Data on crystals that contain titanium: minimum direct gap and refractive index at 193 nm

All minimum direct gap and refractive index at 193 nm values for the 8 crystals that contain titanium below were calculated in VASP 6.6.1 at the HSE06 level.

| crystal | structure | minimum direct gap (eV) | refractive index at 193 nm |
|---|---|---|---|
| BaTiO3 | P4mm | 3.83 | 1.9 |
| TiGeO3 | cubic perovskite | 3.17 | 2.5 |
| TiGeO4 | I-4 | 6.35 | 2.3 |
| PbTiO3 | P4mm | 3.98 | 2.7 |
| SrTiO3 | cubic perovskite | 3.70 | 2.2 |
| Ba2HfTiO6 | P4/mmm | 3.45 | 2.0 |
| TiO2 | I4_1/amd | 4.03 | 2.2 |
| Ba2HfTiO6 | Fm-3m | 4.00 | 1.9 |

Among the 3 crystals that contain barium, the refractive index at 193 nm averages 1.9, whereas the others give a mean of 2.4. No consistent pattern links the refractive index at 193 nm to the minimum direct gap among the crystals listed.